**Table of effective electron mass and band gap for crystals of three elements**

This table holds calculated effective electron mass and band gap for 11 crystals of three elements. The method is PBE, and the program is Quantum ESPRESSO. Mean atomic mass is given for reference. It is determined by the formula, not computed.

| crystal | electron mass (mₑ) | mean atomic mass (u) | band gap (eV) |
|---|---|---|---|
| Mg4Te3S (P-4m2) | 0.209 | 64.0 | 2.1 |
| Y2GaH9 (P-3m1) | 0.860 | 21.4 | 2.1 |
| ZrTi3O8 (C222) | 0.688 | 30.2 | 2.3 |
| CaMnO2 (C2/m) | 0.880 | 31.8 | 1.3 |
| Mg4CdO5 (Cm) | 0.316 | 29.0 | 1.9 |
| Zn4TeS3 (Cm) | 0.148 | 60.7 | 0.8 |
| SnCO4 (C2) | 0.625 | 32.5 | 2.2 |
| CdSiO3 (R32) | 0.252 | 37.7 | 1.6 |
| CuBiO2 (P3m1) | 0.523 | 76.1 | 0.9 |
| Al6GaSb7 (R3m) | 0.064 | 77.4 | 0.6 |
| Na3CuO2 (R-3c) | 0.844 | 27.4 | 1.7 |

The effective electron mass ranges from 0.064 mₑ for Al6GaSb7 up to 0.880 mₑ for CaMnO2. Crystals with a higher mean atomic mass mostly have a smaller effective electron mass. Mg4CdO5 and CaMnO2 are one counterexample. The mean atomic mass of CaMnO2 (31.8 u) is higher than that of Mg4CdO5 (29.0 u), but the effective electron mass of CaMnO2 (0.880 mₑ) is larger than that of Mg4CdO5 (0.316 mₑ). The mean atomic mass of CuBiO2 is 76.1 u, that of Al6GaSb7 77.4 u, close to each other. Yet the effective electron mass is 0.523 mₑ for CuBiO2 and 0.064 mₑ for Al6GaSb7. Averaged over the 7 crystals that contain oxygen, the effective electron mass is 0.590 mₑ. Over the remaining ones it is 0.320 mₑ.